Calculated maximum atomic spin moment, defect formation energy and outward shift of the neighbours for hafnium vacancies

I calculated the maximum atomic spin moment, defect formation energy and outward shift of the neighbours of 7 hafnium vacancies with r2SCAN. The program used was the unnamed code. The results are collected in the table.

| crystal | crystal structure | defect | max. spin moment of an atom (μB) | defect formation energy (eV) | mean outward shift of neighbours (Å) |
|---|---|---|---|---|---|
| Zr2HfSiO8 | Cmmm | Hf vacancy, cell of 47 atoms | 0.572 | 15.7 | 0.162 |
| BaSrHf2O6 | Cmmm | Hf vacancy, cell of 29 atoms | 0.661 | 17.7 | 0.113 |
| ScHfTaO6 | P4_2nm | Hf vacancy, cell of 35 atoms | 1.056 | 17.8 | 0.210 |
| HfZn2SnO6 | R3 | Hf vacancy, cell of 39 atoms | 0.573 | 17.1 | 0.142 |
| ZrHf3O8 | Pmm2 | Hf vacancy (site 2 of 2), cell of 23 atoms | 0.744 | 17.1 | 0.053 |
| Zr2HfTiO8 | I-4 | Hf vacancy, cell of 47 atoms | 0.743 | 17.2 | 0.006 |
| Hf2SiSnO8 | I-4m2 | Hf vacancy (4-fold site), cell of 23 atoms | 0.498 | 18.5 | 0.073 |

Of all crystals in the table, the Hf vacancy in ScHfTaO6 has the largest maximum atomic spin moment, at 1.056 μB. The Hf vacancy in Hf2SiSnO8 has the smallest maximum atomic spin moment, at 0.498 μB. Knowing the maximum atomic spin moment of a crystal in this table does not help much to guess its defect formation energy.

All defects here carry no charge. The energies refer to atoms exchanged with the pure elements.